## Crystals of space group Imma that contain oxygen compared by maximum atomic spin moment and lattice parameter a

Calculations with PBE+U in VASP 6.6.1 give the maximum atomic spin moment and lattice parameter a of 9 crystals of space group Imma that contain oxygen, collected in the table below. Of all the numbers in the table, only the mean atomic mass is fixed by the formula instead of calculated.

```
crystal,mean atomic mass (u),max. spin moment of an atom (μB),a (Å)
Ba2ScCoO5,50.95,2.84,5.944
In2FeO4,49.93,3.74,6.300
Ba2CrAlO5,48.18,2.93,5.782
TiMnCdO4,39.89,4.58,6.183
NaNiTeO4,39.04,1.78,6.344
Fe2MoO4,38.81,4.15,6.068
LiCoSbO4,35.95,2.71,6.027
MnAlNiO4,29.23,4.28,5.770
LiV2O4,24.69,1.49,5.862
```

Looking at maximum atomic spin moment alone, TiMnCdO4 leads with 4.58 μB, and LiV2O4 trails with 1.49 μB. No clear pattern links maximum atomic spin moment and mean atomic mass among these crystals. Calculations of this kind cannot tell whether all of these crystals can actually be made, and some of them exist only on paper.